### Calculated formation energy, lattice parameter a and maximum atomic spin moment of crystals of space group P3m1 that contain sulfur

For 12 crystals of space group P3m1 that contain sulfur we give the formation energy, lattice parameter a and maximum atomic spin moment. All values were computed with PBE+D3(BJ) using GPAW.

| crystal | formation energy (eV/atom) | a (Å) | max. spin moment of an atom (μB) |
|---|---|---|---|
| Ti2VMoS8 | -1.13 | 3.222 | 0.8 |
| ZrVSe2S2 | -1.11 | 3.502 | 1.1 |
| Hf3V2Se8S2 | -1.08 | 3.573 | 1.2 |
| Ti2VSe4S2 | -1.07 | 3.391 | 1.0 |
| Nb2VWS8 | -1.07 | 3.225 | 0.8 |
| V2Mo2SeS7 | -0.97 | 3.162 | 0.7 |
| V2W2TeS7 | -0.85 | 3.194 | 0.8 |
| VW3Se3S5 | -0.83 | 3.199 | 0.7 |
| V2Re2TeS7 | -0.64 | 3.173 | 0.6 |
| NbReSe3S | -0.56 | 3.343 | 0.2 |
| VWTe2SeS | -0.48 | 3.357 | 0.7 |
| V2Pt2TeS7 | -0.43 | 3.266 | 0.6 |

The highest formation energy belongs to V2Pt2TeS7 (-0.43 eV/atom) and the lowest to Ti2VMoS8 (-1.13 eV/atom). There is a general tendency for the formation energy to decrease as the maximum atomic spin moment increases. The tendency does not hold for Hf3V2Se8S2 and Ti2VMoS8. Although Hf3V2Se8S2 has the larger maximum atomic spin moment of the two (1.2 μB, 0.8 μB), its formation energy of -1.08 eV/atom is higher than the -1.13 eV/atom of Ti2VMoS8. Likewise, VWTe2SeS and V2Re2TeS7 do not follow the pattern. VWTe2SeS has the larger maximum atomic spin moment, 0.7 μB against 0.6 μB. Its formation energy, however, is higher than the one obtained for V2Re2TeS7: -0.48 eV/atom compared with -0.64 eV/atom. Calculations of this sort leave open whether all these crystals can be made. Some have so far existed only on paper.